# Maximum gap near the Fermi level and maximum atomic spin moment across point defects in crystals that contain oxygen

Below are the maximum gap near the Fermi level and maximum atomic spin moment of 10 point defects in crystals that contain oxygen, all computed with WC using GPAW. The structures were relaxed beforehand with PBEsol, a different method.

```
crystal    crystal structure                               defect  max. gap near the Fermi level (eV)  max. spin moment of an atom (μB)
NaMnO2                   P-1         Mn vacancy, cell of 31 atoms                               0.485                               3.4
LiAuO2                  C2/c                               25% Co                               0.236                               1.6
MoO3                  P2_1/c           La-doped, cell of 32 atoms                               0.909                               0.5
MgV2O6                  C2/m                              16.7% N                               1.006                               0.3
Ti3SiO8                P-4m2           As-doped, cell of 24 atoms                               1.264                               0.3
ZrTiO4                Pmc2_1           Cl-doped, cell of 24 atoms                               2.607                               0.3
Li2BeSiO4             C222_1                              12.5% F                               2.726                               0.3
Mg2TiO4                 Imma  Mg-on-Ti antisite, cell of 28 atoms                               2.456                               0.2
Al3GaO6                   R3           Cd-doped, cell of 40 atoms                               4.073                               0.1
CsAlO2                 Fd-3m           Zn-doped, cell of 32 atoms                               4.096                               0.1
```

At 4.096 eV, the maximum gap near the Fermi level of Zn-doped CsAlO2 is the largest in the table. At 0.236 eV, that of LiAuO2 with 25% Co is the smallest. In most cases, a crystal with a larger maximum gap near the Fermi level has a smaller maximum atomic spin moment. Li2BeSiO4 with 12.5% F goes against this: its maximum gap near the Fermi level is larger than that of the Mg-on-Ti antisite in Mg2TiO4 (2.726 eV against 2.456 eV), yet its maximum atomic spin moment is larger (0.3 μB against 0.2 μB).